Below you will find 8 point defects in crystals that contain chlorine. Their gap between filled and empty levels and maximum atomic spin moment were calculated with HSE06, and the unnamed code was the program used. As a preparation step, all crystal structures were relaxed with r2SCAN.

| crystal | crystal structure | defect | gap between filled and empty levels (eV) | max. spin moment of an atom (μB) |
|---|---|---|---|---|
| CaCl2O4 | – | Ca vacancy, sheet, cell of 27 atoms | 0.000 | 0.08 |
| SrCl2 | fluorite | Sr vacancy, cell of 23 atoms | 0.000 | 0.19 |
| KSn2Cl5 | I4/mcm | 12.5% In | 1.308 | 0.27 |
| Hg3S2Cl2 | I2_13 | As-doped, cell of 28 atoms | 1.352 | 0.32 |
| CsCl | CsCl type | F interstitial, cell of 33 atoms | 1.924 | 0.44 |
| SrBiClO2 | Cmcm | 25% Se | 1.246 | 0.47 |
| LaClO | P4/nmm | S-doped, cell of 48 atoms | 1.775 | 0.70 |
| Sr2CrClO4 | Pbcm | O vacancy (site 2 of 2), cell of 31 atoms | 1.615 | 1.99 |

Among these crystals, the O vacancy in Sr2CrClO4 has the largest maximum atomic spin moment (1.99 μB). The smallest value, 0.08 μB, is found for the Ca vacancy in CaCl2O4. Next, compare maximum atomic spin moment and gap between filled and empty levels. In this table, a larger maximum atomic spin moment usually goes along with a larger gap between filled and empty levels. Exceptions do occur, such as SrBiClO2 with 25% Se compared with As-doped Hg3S2Cl2. With 0.47 μB against 0.32 μB, SrBiClO2 with 25% Se has the larger maximum atomic spin moment, but its gap between filled and empty levels (1.246 eV) is smaller than that of As-doped Hg3S2Cl2 (1.352 eV). Splitting the table into two groups helps. Those that contain strontium, 3 crystals in all, average 0.88 μB in maximum atomic spin moment, compared with 0.36 μB for the rest.